# The density, volume per atom, formation energy and minimum direct gap of crystals of space group Cm that contain oxygen

Using r2SCAN in the unnamed code, I worked out the density, volume per atom, formation energy and minimum direct gap for 9 crystals of space group Cm that contain oxygen, and these calculated values make up the table below.

```
crystal     density (g/cm³)  volume per atom (Å³)  formation energy (eV/atom)  minimum direct gap (eV)
MgCd3O4                5.86                  15.1                     -1.5752                     0.74
Mg3Al2SnO8             4.17                  10.6                     -2.8255                     3.71
Y2HfSiO7               5.16                  14.5                     -3.6061                     5.33
Y2SiGeO7               4.35                  13.6                     -3.1701                     5.15
La3LuO6                7.33                  15.6                     -3.6782                     4.33
Y2ZrSiO7               4.23                  14.6                     -3.5867                     5.34
Y2TiSiO7               3.98                  13.9                     -3.5569                     4.94
Y2SiSnO7               4.60                  14.3                     -3.0693                     4.55
Ti2WMoO8               5.71                  12.2                     -2.6694                     0.86
```

On the whole, crystals with a higher formation energy have a smaller minimum direct gap, although the pattern is not perfect. Y2SiGeO7 and La3LuO6 are a case where the tendency fails, since Y2SiGeO7 has the higher formation energy (-3.1701 eV/atom compared with -3.6782 eV/atom) but a minimum direct gap that is larger (5.15 eV compared with 4.33 eV). If the table is split into the 5 crystals that contain silicon and the remainder, the mean formation energy is -3.3978 eV/atom for the first group and -2.6871 eV/atom for the second. It should be remembered that these calculations cannot tell us whether every one of these crystals can be made. Some are known only on paper.